**Calculated bulk modulus, formation energy and Debye temperature of crystals of space group P1**

Included here are 17 crystals of space group P1, each with its bulk modulus, formation energy and Debye temperature. The calculations were carried out in UPET 0.3.1 at the PET-MAD-S 1.6 level.

| crystal | bulk modulus (GPa) | formation energy (eV/atom) | elastic Debye temperature (K) |
|---|---|---|---|
| CuAsN2 | 117.6 | 0.56 | 417 |
| Be2SiSnSbAs3 | 65.9 | -0.17 | 358 |
| Cd2Cu4Si2Te7Se | 49.5 | -0.18 | 193 |
| Cu3SbS4 | 59.2 | -0.25 | 234 |
| Si2Ge3SnN8 | 216.1 | -0.37 | 659 |
| MgIn2SnAs4 | 52.3 | -0.39 | 235 |
| Ga2In6Te6SeS | 38.0 | -0.39 | 179 |
| Ga4In4As3P5 | 66.3 | -0.41 | 315 |
| CdCu2SnSe2S2 | 61.9 | -0.49 | 243 |
| ZnCu2SiSe3S | 69.4 | -0.55 | 300 |
| SiGeSeS3 | 26.4 | -0.55 | 270 |
| Al3Ga5P4N4 | 120.1 | -0.59 | 557 |
| AlTlCu2SeS3 | 69.5 | -0.63 | 273 |
| Li2ZnGeTe2Se2 | 32.5 | -0.78 | 205 |
| ZrZnCu2Se3S | 67.2 | -0.82 | 217 |
| Al7GaP4N4 | 128.5 | -0.85 | 672 |
| Mg2Zn2TeSeS2 | 54.5 | -1.14 | 272 |

As a rule, though not without exception, a higher bulk modulus is accompanied by a higher Debye temperature in this set. ZrZnCu2Se3S and Mg2Zn2TeSeS2 go against this tendency. The bulk modulus of ZrZnCu2Se3S is higher (67.2 GPa compared with 54.5 GPa), but its Debye temperature, at 217 K, is lower than the 272 K of Mg2Zn2TeSeS2. Of the crystals in the table, 4 contain nitrogen. Their mean bulk modulus is 145.6 GPa, whereas the others average 54.8 GPa.